Below are 6 crystals of space group P-31m that contain nitrogen with their lattice parameter a, formation energy, elastic constant C12 and elastic constant C13. All values come from PET-OMat-S calculations run in UPET.

```
crystal   a (Å)  formation energy (eV/atom)  C12 (GPa)  C13 (GPa)
Nb6CN2   5.4153                     -0.7420      166.9        178
Ti2N     5.1615                     -1.3298      117.8        113
Ta6CN2   5.3445                     -0.8434      202.2        208
Nb6C5N   5.3566                     -0.5635      160.9        179
TiW5N6   4.8962                     -0.5105      255.7        177
ZrW5N6   4.9613                     -0.4622      247.4        183
```

The formation energy mostly follows the elastic constant C12. A crystal whose elastic constant C12 is higher usually also has a higher formation energy. An exception appears with Ta6CN2, whose elastic constant C12 of 202.2 GPa exceeds that of Nb6C5N (160.9 GPa). Its formation energy, -0.8434 eV/atom, is nevertheless lower than that of Nb6C5N, -0.5635 eV/atom. The formation energy is highest for ZrW5N6 and lowest for Ti2N, with values of -0.4622 eV/atom and -1.3298 eV/atom.